For 6 crystals of space group P4/mmm, the minimum direct gaps were calculated with r2SCAN, using VASP, and are given in the following table. The structures used here are those obtained earlier by relaxation with PBEsol. The mean atomic mass is determined by the formula alone and requires no calculation.

| crystal | minimum direct gap (eV) | mean atomic mass (u) |
|---|---|---|
| Li5AgSO2 | 2.91 | 22.96 |
| ScAlN2 | 1.11 | 24.99 |
| BaSrF4 | 7.33 | 50.16 |
| BaZr2SnO6 | 3.49 | 53.45 |
| ScNbPb2O6 | 1.75 | 64.83 |
| Cs4SnPbCl12 | 1.93 | 71.28 |

With respect to the minimum direct gap, the extremes are BaSrF4 at 7.33 eV and ScAlN2 at 1.11 eV. Within this table, the minimum direct gap and the mean atomic mass show no clear relation.

It should be kept in mind that these calculations say nothing about whether all of the crystals can be made. Several of them exist only on paper.